This table holds band gap and mean nearest-neighbour distance of 11 crystals that contain tin. None of it is measured. I calculated everything with PBE+D3 in VASP. The mean atomic mass is not computed. I derived it from the formula.

```
crystal	structure	band gap (eV)	mean nearest-neighbour distance (Å)	mean atomic mass (u)
GeSn	Pmma	0.00	2.630	96
Rb2Sn2H5Br	P4/mmm	0.00	2.470	49
SiSn3	P3m1	0.00	2.704	96
CdSnAs2	I-42d	0.00	2.638	95
Cu2ZnSnS4	I-4	0.17	2.319	55
Cs2Sn2Br3Cl3	Pmmm	0.51	3.058	85
SnH5CI3N2	Amm2	0.56	1.720	45
SnO2	rutile	0.75	2.083	50
SnS2	CdI2 type	1.39	2.588	61
MgCdSn2O6	R3	1.66	2.084	47
SnO2	P3_121	1.74	1.970	50
```

Of all entries, Cs2Sn2Br3Cl3 has the largest mean nearest-neighbour distance (3.058 Å) and SnH5CI3N2 the smallest (1.720 Å). The mean atomic mass and the mean nearest-neighbour distance tend to rise together in this table. One exception: GeSn has a higher mean atomic mass than Cs2Sn2Br3Cl3, 96 u against 85 u, but its mean nearest-neighbour distance is smaller, 2.630 Å against 3.058 Å.